Listed below are 11 films with (001) faces that contain tungsten together with their density of states near the Fermi level and work function. All values were obtained from PBE calculations performed in VASP 6.6.1. The crystal structures were relaxed beforehand with PBEsol.

| crystal | crystal structure | film | DOS within 0.2 eV of the Fermi level (states/eV per atom) | work function (eV) |
|---|---|---|---|---|
| AlW2(001) | Fmmm | 19.6 Å | 0.72 | 5.56 |
| WMo(001) | Imma | 17.8 Å | 0.63 | 4.68 |
| WMo2(001) | Fmmm | 6.7 Å | 0.94 | 4.65 |
| WC(001) | Cmcm | 7.4 Å | 0.57 | 4.54 |
| WGe2(001) | I4/mmm | 12.3 Å | 0.70 | 4.47 |
| WSi2(001) | I4/mmm | 11.7 Å | 0.50 | 4.47 |
| WMo2Si2Ge4(001) | C2/m | 18.7 Å | 0.36 | 4.41 |
| WMoC(001) | P2_12_12 | 18.1 Å | 0.58 | 4.34 |
| WSiGe(001) | Cmcm | 11.5 Å | 0.63 | 4.33 |
| TiRu2WGe2(001) | – | 12 Å, W at the surface | 0.81 | 4.14 |
| W2Mo5(001) | C2/m | 15.5 Å | 0.74 | 3.93 |

- The density of states near the Fermi level does not follow the work function in any evident way within this set.
- WMo2(001) shows the highest density of states near the Fermi level in the set, 0.94 states/eV per atom, while WMo2Si2Ge4(001) shows the lowest, 0.36 states/eV per atom.
- Although their work function is almost equal, 4.47 eV for WGe2(001) and 4.41 eV for WMo2Si2Ge4(001), the density of states near the Fermi level differs markedly: 0.70 states/eV per atom against 0.36 states/eV per atom.